**Crystals that contain lead: band gaps**

Using r2SCAN+rVV10 in the unnamed code, we calculated the band gaps of 15 crystals that contain lead, and the results are listed below. Structure relaxation was done separately, with PBE, ahead of the calculations reported here. The column for mean atomic mass is taken from the formula of each crystal, not from the calculations.

<table>
<tr><th>crystal</th><th>structure</th><th>band gap (eV)</th><th>mean atomic mass (u)</th></tr>
<tr><td>VPbS3</td><td>P6_3/mmc</td><td>0.000</td><td>71</td></tr>
<tr><td>TiSnPb2Se6</td><td>Pmm2</td><td>0.000</td><td>105</td></tr>
<tr><td>TiSnPb2S6</td><td>Pmm2</td><td>0.000</td><td>77</td></tr>
<tr><td>SrRu2PbO6</td><td>Pmma</td><td>0.000</td><td>59</td></tr>
<tr><td>Si9Pb</td><td>R3m</td><td>0.000</td><td>46</td></tr>
<tr><td>Si5Pb3</td><td>R3m</td><td>0.000</td><td>95</td></tr>
<tr><td>Sn4PbTe4Se</td><td>I4mm</td><td>0.248</td><td>127</td></tr>
<tr><td>SnPbTe2</td><td>C2/m</td><td>0.529</td><td>145</td></tr>
<tr><td>SnPb4Te2Se3</td><td>R3m</td><td>0.645</td><td>144</td></tr>
<tr><td>Pb4Te2SeS</td><td>Fmmm</td><td>0.667</td><td>149</td></tr>
<tr><td>Pb4Te2SeS</td><td>C2</td><td>0.819</td><td>149</td></tr>
<tr><td>SrAg4PbO4</td><td>C2</td><td>2.071</td><td>79</td></tr>
<tr><td>PbSbClO2</td><td>Cmcm</td><td>2.338</td><td>79</td></tr>
<tr><td>ZrTi2Pb3O9</td><td>Cmm2</td><td>2.556</td><td>64</td></tr>
<tr><td>ZrSnPb2O6</td><td>I4mm</td><td>2.752</td><td>72</td></tr>
</table>

Knowing the mean atomic mass of a crystal in this set tells you little about its band gap.